**The change in volume per atom, gap between filled and empty levels and distance to the site's neighbours of point defects in crystals that contain silicon**

This table gives 10 point defects in crystals that contain silicon and their change in volume per atom, gap between filled and empty levels and distance to the site's neighbours. All values come from HSE06 calculations run in the unnamed plane-wave code.

```
crystal        crystal structure                      defect  change in volume (%)  gap between filled and empty levels (eV)  mean distance to neighbours (Å)
SiO2                    P4_2/mnm  Pt-doped, cell of 48 atoms                  2.41                                     5.076                            1.932
HfSiO4                  I4_1/amd                     12.5% V                 -1.50                                     3.551                            2.103
Y2Si2O7                   P2_1/m  Sb-doped, cell of 44 atoms                  1.63                                     2.074                            1.949
MgCu2SiSe4                Pmn2_1  Ge-doped, cell of 32 atoms                  0.74                                     1.851                            2.375
Si3N4                       P31c  Pd-doped, cell of 28 atoms                  2.55                                     1.365                            1.969
WSi2                      P6_222                    5.56% Sn                  2.62                                     0.326                            2.704
SiC                          R3m                    3.57% Sb                  1.55                                     0.000                            2.044
Ag2HgSiTe2Se2                 C2  Au-doped, cell of 32 atoms                 -0.97                                     0.000                            2.699
SiSn6O8                    F-43m  Li-doped, cell of 30 atoms                 -4.02                                     0.000                            1.865
Ag2HgSiSe2S2                  C2  Br-doped, cell of 32 atoms                  3.51                                     0.000                            2.296
```

No clear link between the distance to the site's neighbours and the gap between filled and empty levels appears in these data. The table holds 4 crystals that contain oxygen. The mean gap between filled and empty levels is 2.675 eV for these and 0.590 eV for the rest.